Below are volume per atom, density and bulk modulus of 12 crystals of space group Pmc2_1, calculated with PET-MAD-S 1.6 using UPET. The mean atomic mass column is taken from the formula, not calculated.

```
crystal,volume per atom (Å³),density (g/cm³),bulk modulus (GPa),mean atomic mass (u)
Al2PN,14.803,2.77,132.51,25
GaAlP2,20.439,3.22,80.67,40
Ga2PN,15.382,4.98,118.93,46
TaSbO5,15.472,5.87,36.96,55
HfTiB2,11.800,8.72,161.82,62
ZrPdSi2,16.404,6.42,130.18,63
Al4RuOs,13.927,7.93,167.25,67
In2PN,20.100,5.67,91.60,69
Y2MgGeSb,24.459,5.38,47.03,79
ZrHfSi2,17.313,7.81,133.74,81
PtIrGe2,16.055,13.77,142.55,133
Pt2SiSn,17.809,12.52,85.39,134
```

Crystals with a higher bulk modulus mostly have a smaller volume per atom. One exception is In2PN. Its bulk modulus is higher than that of TaSbO5 (91.60 GPa vs 36.96 GPa), but its volume per atom is larger (20.100 Å³ vs 15.472 Å³). In the series Al2PN 132.51 GPa, Ga2PN 118.93 GPa, In2PN 91.60 GPa, the bulk modulus decreases with every step down the group.